## Calculated effective electron mass, mean nearest-neighbour distance and effective hole mass of crystals of space group R3

Listed below are 14 crystals of space group R3 with their effective electron mass, mean nearest-neighbour distance and effective hole mass. All values were calculated with r2SCAN, using VASP.

| crystal | electron mass (mₑ) | mean nearest-neighbour distance (Å) | hole mass (mₑ) |
|---|---|---|---|
| ZnCd5Se4S2 | 0.12 | 2.5066 | 0.31 |
| Ga5InN6 | 0.15 | 1.9655 | 0.44 |
| Al5BN6 | 0.35 | 1.7609 | 0.71 |
| AlIn3S6 | 0.13 | 2.4740 | 0.71 |
| AlB5N6 | 0.45 | 1.5919 | 0.74 |
| Lu2YScO6 | 0.54 | 2.1524 | 1.26 |
| ScGaIn2O6 | 0.29 | 2.0450 | 1.66 |
| La2LuInO6 | 0.49 | 2.2250 | 1.83 |
| Lu3Al4InO12 | 0.49 | 1.9372 | 1.93 |
| MgHfCdGeO6 | 0.35 | 1.9656 | 2.01 |
| ZnCdSn2O6 | 0.21 | 2.0649 | 2.12 |
| Mg2SiGeO6 | 0.41 | 1.8489 | 2.29 |
| NaLiNb2O6 | 1.37 | 1.9493 | 2.78 |
| La2CdNiO6 | 1.35 | 2.0230 | 3.92 |

La2CdNiO6 has the largest effective hole mass in the table, at 3.92 mₑ, and ZnCd5Se4S2 the smallest, at 0.31 mₑ. A larger effective electron mass tends to go with a larger effective hole mass, though not in every case.

AlB5N6 and ZnCdSn2O6 are an exception. The effective electron mass of AlB5N6, 0.45 mₑ, exceeds that of ZnCdSn2O6, 0.21 mₑ, yet the effective hole mass of AlB5N6 is smaller: 0.74 mₑ against 2.12 mₑ. Among the crystals, the 9 that contain oxygen average 2.20 mₑ in effective hole mass. The others average 0.58 mₑ.